The table lists the band gaps of 7 crystals of three elements, calculated with PBE0 in Quantum ESPRESSO. The calculations start from structures that had already been relaxed with r2SCAN. The mean atomic mass follows from the formula alone and does not come from the calculations.

\begin{tabular}{lrr}
\hline
crystal & mean atomic mass (u) & band gap (eV) \\
\hline
Sc5Al3N8 (P-6m2) & 26 & 3.2 \\
LiZnN (half-Heusler) & 29 & 2.5 \\
NaZnN (half-Heusler) & 34 & 1.0 \\
Zr2CN4 (P-3m1) & 36 & 3.8 \\
CsNiF3 (cubic perovskite) & 50 & 5.8 \\
CsRbH2 (P4/mmm) & 55 & 3.8 \\
Hf2CN4 (P-3m1) & 61 & 4.3 \\
\hline
\end{tabular}

The largest band gap in the table belongs to CsNiF3 (5.8 eV), the smallest to NaZnN (1.0 eV). There is a tendency for a larger band gap to go with a higher mean atomic mass. Sc5Al3N8 and NaZnN go against this tendency. The band gap of Sc5Al3N8 is larger (3.2 eV against 1.0 eV), while its mean atomic mass is lower: 26 u against 34 u.